Distance to the site's neighbours, change in volume per atom and density of states near the Fermi level for arsenic-doped crystals

For each of 12 arsenic-doped crystals, the file records the distance to the site's neighbours, change in volume per atom and density of states near the Fermi level as calculated with PBEsol using Quantum ESPRESSO.

```
crystal   crystal structure                      defect  mean distance to neighbours (Å)  change in volume (%)  DOS within 0.4 eV of the Fermi level (states/eV per atom)
Nb4CoP               P4/mcc  As-doped, cell of 24 atoms                            2.640                 1.216                                                        0.9
RuO2               P4_2/mnm  As-doped, cell of 24 atoms                            2.248                 5.443                                                        0.6
Ti2SiGe                Pmmm  As-doped, cell of 32 atoms                            2.811                 0.560                                                        0.6
RhTe2                  Pa-3  As-doped, cell of 24 atoms                            2.603                -1.530                                                        0.6
HfTi3N2                Amm2  As-doped, cell of 24 atoms                            2.377                 6.245                                                        0.5
Pd2Si          antifluorite  As-doped, cell of 24 atoms                            2.509                 1.275                                                        0.5
Cu4Te3Se              P-6m2  As-doped, cell of 32 atoms                            2.593                -1.479                                                        0.5
MoN                P6_3/mmc  As-doped, cell of 32 atoms                            2.357                 4.193                                                        0.4
MgRh6P4               P-6m2  As-doped, cell of 33 atoms                            2.507                 0.918                                                        0.4
ZrWN2                 P-6m2  As-doped, cell of 32 atoms                            2.437                 4.311                                                        0.4
Ti2Si3Ge             C222_1  As-doped, cell of 24 atoms                            2.851                -0.119                                                        0.3
ZrHfN2               P4/mmm  As-doped, cell of 32 atoms                            2.473                 4.318                                                        0.3
```

- On the whole, change in volume per atom and distance to the site's neighbours move in opposite directions: where the change in volume per atom is larger, the distance to the site's neighbours tends to be smaller.
- As-doped Nb4CoP and As-doped Cu4Te3Se go against this tendency. The change in volume per atom of As-doped Nb4CoP is larger (1.216 % compared with -1.479 %), but its distance to the site's neighbours, at 2.640 Å, is larger than the 2.593 Å of As-doped Cu4Te3Se.
- Likewise, As-doped Ti2SiGe has a larger change in volume per atom than As-doped RhTe2 (0.560 % versus -1.530 %), whilst its distance to the site's neighbours is larger (2.811 Å versus 2.603 Å).
- Across the set, distance to the site's neighbours ranges from 2.248 Å for As-doped RuO2 to 2.851 Å for As-doped Ti2Si3Ge.